# Calculated Poisson's ratio, lattice parameter a and Debye temperature across crystals of space group Pn-3m

Below are 7 crystals of space group Pn-3m. For each one the table gives the Poisson's ratio, lattice parameter a and Debye temperature, as calculated with PET-OMat-S in UPET.

```
crystal	Poisson's ratio	a (Å)	elastic Debye temperature (K)
Hg3As2	0.4765	6.570	53
Cd3Sb2	0.4699	6.860	68
Mg3CdGe2	0.2596	6.469	292
Co2SiGe3	0.3383	5.590	353
Na2O	0.2350	5.056	385
Mg3ZnSi2	0.2297	6.257	459
Co2Si3Ge	0.3214	5.449	470
```

For Debye temperature, the extremes are Co2Si3Ge (470 K), with the highest value, and Hg3As2 (53 K), with the lowest value. There is a general tendency for the Debye temperature to be lower in crystals whose lattice parameter a is larger. Exceptions exist. For Cd3Sb2, the lattice parameter a is 6.860 Å and the Debye temperature 68 K, for Hg3As2 they are 6.570 Å and 53 K, so the lattice parameter a of Cd3Sb2 is larger while its Debye temperature is higher. The 3 crystals that contain silicon have a mean Debye temperature of 427 K. The rest average 200 K.